We calculated the shear modulus and mean nearest-neighbour distance of 12 crystals of space group Immm with PET-OMat-S, using UPET. The results are shown in the table below.

\begin{tabular}{lrr}
\hline
crystal & shear modulus (GPa) & mean nearest-neighbour distance (Å) \\
\hline
Zr2Hf2TiN5 & 134 & 2.239 \\
Y2ScN3 & 124 & 2.355 \\
Co2Ni3 & 97 & 2.457 \\
Pt4Ru & 90 & 2.734 \\
FeCo4 & 76 & 2.477 \\
Mn2Pt & 61 & 2.688 \\
SrY2CoO5 & 54 & 2.212 \\
Co2PtSi6 & 47 & 2.345 \\
SnPb2Se2S & 23 & 3.007 \\
NaCr2AgF8 & 20 & 2.011 \\
KNaCr2F8 & 19 & 2.022 \\
Na5Br2Cl3 & 13 & 2.873 \\
\hline
\end{tabular}

In this table, the mean nearest-neighbour distance and the shear modulus do not seem to be related in any clear way. We should add that whether every one of these crystals can be made is not something these calculations reveal. Some of them are only on paper.